## Computed ionisation energy and electron affinity for a set of films that contain oxygen

The following table gives 9 films that contain oxygen together with their ionisation energy and electron affinity, as obtained from LDA calculations run in GPAW. Keep in mind that a different method, PBEsol, was used to relax the crystal structures before these calculations were done.

| crystal | crystal structure | film | ionisation energy (eV) | electron affinity (eV) |
|---|---|---|---|---|
| CaMgO4(001) | P2_1/c | 7.7 Å | 4.9 | 1.9 |
| MgBeO2(11-20) | P3m1 | 4.5 Å | 5.8 | 2.5 |
| BaTa2O6(100) | Pbam | 9.1 Å | 6.2 | 3.5 |
| LiGaO2(100) | Pna2_1 | 8.1 Å | 6.1 | 4.1 |
| TaAlO4(100) | C2/m | 11.6 Å | 8.0 | 4.3 |
| SrSb2O6(10-11) | P-31m | 7.0 Å | 6.9 | 4.8 |
| Ge2N2O(010) | Cmc2_1 | 5.8 Å | 6.6 | 4.9 |
| ZnO(10-10) | wurtzite | 5.6 Å | 6.2 | 4.9 |
| GaHO2(010) | Pnma | 4.5 Å | 8.6 | 5.9 |

At one end of the range is GaHO2(010), whose electron affinity is largest in the table at 5.9 eV, and at the other end is CaMgO4(001), whose electron affinity is smallest, at 1.9 eV. The electron affinity follows the ionisation energy fairly well here. In most pairs of crystals, the one with the higher ionisation energy also has the larger electron affinity. Not every pair follows this pattern. Compare TaAlO4(100) and ZnO(10-10): TaAlO4(100) has the higher ionisation energy, 8.0 eV to 6.2 eV, and still its electron affinity, 4.3 eV, is smaller than the 4.9 eV of ZnO(10-10).